Fermi velocity, maximum zone-centre phonon frequency without LO shift and lattice parameter a of crystals of the CdI2 type from calculation

Calculations with rVV10 in the unnamed plane-wave code supplied the Fermi velocity, maximum zone-centre phonon frequency without LO shift and lattice parameter a shown here for 8 crystals of the CdI2 type. Unlike the other columns, the mean atomic mass comes directly from the formula, not from calculation.

| crystal | mean Fermi velocity (×10⁵ m/s) | max. phonon at Γ, no LO shift (cm⁻¹) | a (Å) | mean atomic mass (u) |
|---|---|---|---|---|
| CoI2 | 1.129 | 137 | 4.04 | 104.2 |
| TaO2 | 2.975 | 561 | 3.08 | 71.0 |
| TiTe2 | 3.692 | 249 | 3.83 | 101.0 |
| NiS2 | 3.849 | 327 | 3.42 | 40.9 |
| ZrTe2 | 3.977 | 204 | 4.02 | 115.5 |
| Al2Co | 4.661 | 347 | 2.78 | 37.6 |
| SiTe2 | 5.035 | 266 | 3.84 | 94.4 |
| IrTe2 | 5.153 | 157 | 4.02 | 149.1 |

Across the table, maximum zone-centre phonon frequency without LO shift mostly falls as lattice parameter a increases, so a larger lattice parameter a tends to mean a lower maximum zone-centre phonon frequency without LO shift. Consider TaO2 and Al2Co. Although the lattice parameter a of TaO2 is larger (3.08 Å against 2.78 Å), its maximum zone-centre phonon frequency without LO shift is higher: 561 cm⁻¹ against 347 cm⁻¹. Mean maximum zone-centre phonon frequency without LO shift: 219 cm⁻¹ for the 4 crystals that contain tellurium, 343 cm⁻¹ for the others.